For 8 crystals of space group P3m1, the elastic constant C11 and Young's modulus were calculated with GFN1-xTB using tblite and are given below.

| crystal | C11 (GPa) | Young's modulus (GPa) |
|---|---|---|
| Si4Ge3Sn5 | 86.64 | 59.5 |
| GaIn2AsP2 | 98.72 | 60.5 |
| AlIn3P4 | 104.55 | 71.0 |
| GaInAsP3 | 104.89 | 42.3 |
| Si6Ge9Sn | 115.63 | 82.3 |
| Ge4PbC3 | 152.19 | 111.6 |
| TiGe3C4 | 292.61 | 200.9 |
| Si4GeC5 | 387.80 | 319.1 |

Si4GeC5 shows the highest elastic constant C11 in the table, 387.80 GPa, while Si4Ge3Sn5 shows the lowest, 86.64 GPa. As a tendency, the Young's modulus is higher for the crystals with a higher elastic constant C11. The tendency fails for GaInAsP3 and GaIn2AsP2. Although GaInAsP3 has the higher elastic constant C11, 104.89 GPa against 98.72 GPa, its Young's modulus of 42.3 GPa is lower than the 60.5 GPa of GaIn2AsP2.